**Calculated minimum direct gap and lattice parameter a of crystals of space group P312 that contain oxygen**

VASP calculations with r2SCAN supplied the minimum direct gap and lattice parameter a of the 9 crystals of space group P312 that contain oxygen tabulated below.

| crystal | minimum direct gap (eV) | a (Å) |
|---|---|---|
| HfGeO4 | 5.1 | 5.987 |
| SiGeO4 | 5.1 | 5.078 |
| PbSbAsO6 | 3.0 | 5.114 |
| MoSnPbO6 | 1.1 | 5.355 |
| SrGeTeO6 | 4.2 | 5.082 |
| Hf3GeO8 | 5.2 | 6.037 |
| CaHfMoO6 | 3.2 | 5.290 |
| TaPbAsO6 | 2.0 | 5.154 |
| CdMoSnO6 | 2.5 | 5.292 |

In this set the minimum direct gap is largest for Hf3GeO8 (5.2 eV) and smallest for MoSnPbO6 (1.1 eV). The minimum direct gap gives little guide to the lattice parameter a here. A mean minimum direct gap of 4.9 eV holds for the 4 crystals that contain germanium. For the remaining crystals it is 2.4 eV. Calculations of this kind do not show whether all of these crystals can be made, and some exist only on paper.